# Table of lattice parameter a and density for crystals of the CsCl type

Using SIESTA 5.4.2, the lattice parameter a and density of the 17 crystals of the CsCl type collected in this table were computed with BLYP. Mean atomic masses were obtained from the formulas and are not outputs of the calculations. BLYP usually gives volumes slightly larger than measured ones, and therefore densities that are slightly too low.

```json
[
  {"crystal": "HfIr", "a (Å)": 3.3243, "density (g/cm³)": 16.76, "mean atomic mass (u)": 185},
  {"crystal": "LuIr", "a (Å)": 3.4038, "density (g/cm³)": 15.46, "mean atomic mass (u)": 184},
  {"crystal": "ZrIr", "a (Å)": 3.3496, "density (g/cm³)": 12.52, "mean atomic mass (u)": 142},
  {"crystal": "TiPt", "a (Å)": 3.2242, "density (g/cm³)": 12.04, "mean atomic mass (u)": 121},
  {"crystal": "YIr", "a (Å)": 3.4760, "density (g/cm³)": 11.11, "mean atomic mass (u)": 141},
  {"crystal": "CoRu", "a (Å)": 2.9753, "density (g/cm³)": 10.09, "mean atomic mass (u)": 80},
  {"crystal": "YAu", "a (Å)": 3.6205, "density (g/cm³)": 10.00, "mean atomic mass (u)": 143},
  {"crystal": "TiRu", "a (Å)": 3.1250, "density (g/cm³)": 8.10, "mean atomic mass (u)": 74},
  {"crystal": "TiCo", "a (Å)": 3.0149, "density (g/cm³)": 6.47, "mean atomic mass (u)": 53},
  {"crystal": "NiSi", "a (Å)": 2.8909, "density (g/cm³)": 5.96, "mean atomic mass (u)": 43},
  {"crystal": "YCu", "a (Å)": 3.4920, "density (g/cm³)": 5.94, "mean atomic mass (u)": 76},
  {"crystal": "TiZn", "a (Å)": 3.1658, "density (g/cm³)": 5.93, "mean atomic mass (u)": 57},
  {"crystal": "AlNi", "a (Å)": 2.9346, "density (g/cm³)": 5.63, "mean atomic mass (u)": 43},
  {"crystal": "BaZn", "a (Å)": 4.0637, "density (g/cm³)": 5.02, "mean atomic mass (u)": 101},
  {"crystal": "YMg", "a (Å)": 3.8232, "density (g/cm³)": 3.36, "mean atomic mass (u)": 57},
  {"crystal": "BaLi", "a (Å)": 4.3823, "density (g/cm³)": 2.85, "mean atomic mass (u)": 72},
  {"crystal": "LiMg", "a (Å)": 3.4461, "density (g/cm³)": 1.27, "mean atomic mass (u)": 16}
]
```

- In most cases, a higher density goes together with a higher mean atomic mass.
- Compared with BaZn, TiCo has a higher density (6.47 g/cm³ vs. 5.02 g/cm³) and still a lower mean atomic mass (53 u vs. 101 u), contrary to the trend.
- Because density equals the mean atomic mass divided by the volume per atom, BaZn can be less dense than TiCo while having heavier atoms. Each atom of BaZn occupies 33.55 Å³ against 13.70 Å³, and this accounts for the difference.
- Among these crystals, HfIr has the highest density, 16.76 g/cm³, and LiMg the lowest density, 1.27 g/cm³.